Calculations with PBEsol in VASP 6.6.1 were performed for 7 crystals of space group Pmn2_1, and the resulting mean nearest-neighbour distance, net spin moment per atom and formation energy are collected in the table below. The mean atomic mass is included for reference. It is obtained from the formula, not from the calculations.

```
crystal     mean nearest-neighbour distance (Å)  mean atomic mass (u)  net moment per atom (μB)  formation energy (eV/atom)
MgCoO2                                    1.928                  28.8                     0.750                       −1.62
Fe3CoB4                                   1.951                  33.7                     0.407                       −0.45
TiTaO4                                    1.969                  48.8                     0.059                       −2.95
Mn2GeB                                    2.121                  48.3                     0.789                       −0.08
TiNb2MnP2                                 2.427                  58.4                     0.291                       −0.98
Co6NiPd                                   2.442                  64.8                     1.379                        0.05
NbIr2MoSi2                                2.448                 104.9                     0.086                       −0.74
```

A larger net spin moment per atom tends to go with a higher formation energy in this table. This does not hold for MgCoO2 and NbIr2MoSi2. The net spin moment per atom of MgCoO2 is larger (0.750 μB against 0.086 μB), but its formation energy is lower (−1.62 eV/atom against −0.74 eV/atom).